**Band gap, effective electron mass and effective hole mass of crystals that contain oxygen from calculation**

Collected here are the band gap, effective electron mass and effective hole mass of 18 crystals that contain oxygen. None of the values is taken from experiment, since each was obtained in an AM05 calculation with VASP. The geometries entering the calculations had been obtained earlier by relaxation with PBEsol.

```
crystal	structure	band gap (eV)	electron mass (mₑ)	hole mass (mₑ)
TiSiSn2O8	P3m1	3.067	0.7	3.06
AlInO3	R3c	2.464	0.3	2.78
ScInSi2O7	C2/m	3.657	0.5	2.76
ZrHfSiSnO8	Pmmm	1.700	0.5	2.29
KLiTa2O6	R32	2.541	0.5	2.16
HfZnCdSnO6	R3	2.272	0.3	2.12
CaH12Cl2O6	P321	5.245	0.5	1.80
LiSn2BiO6	R3	1.988	1.0	1.69
SrHfO3	P6_3/mmc	3.681	0.6	1.60
TiSiO4	I4_1md	1.525	1.9	1.57
KScSn2O6	P4/mmm	1.593	0.2	1.43
CaH12Br2O6	P321	4.332	0.4	1.35
SiGe2SnO8	P-1	1.871	0.3	1.31
BaSrZr2O6	Amm2	3.249	0.5	1.28
TiSnPb2O6	R3m	2.565	0.9	0.75
YAlO3	cubic perovskite	2.822	0.4	0.73
Mg2ZnCdO4	P4mm	0.678	0.3	0.67
SiGeSn2O6	R3	2.087	0.9	0.50
```

Across this table, the band gap and the effective hole mass show no clear relation to each other. For KLiTa2O6 the band gap is 2.541 eV and for TiSnPb2O6 it is 2.565 eV, so the two hardly differ, yet the effective hole mass amounts to 2.16 mₑ in the first case and 0.75 mₑ in the second. Band gaps calculated with AM05 are usually smaller than measured ones.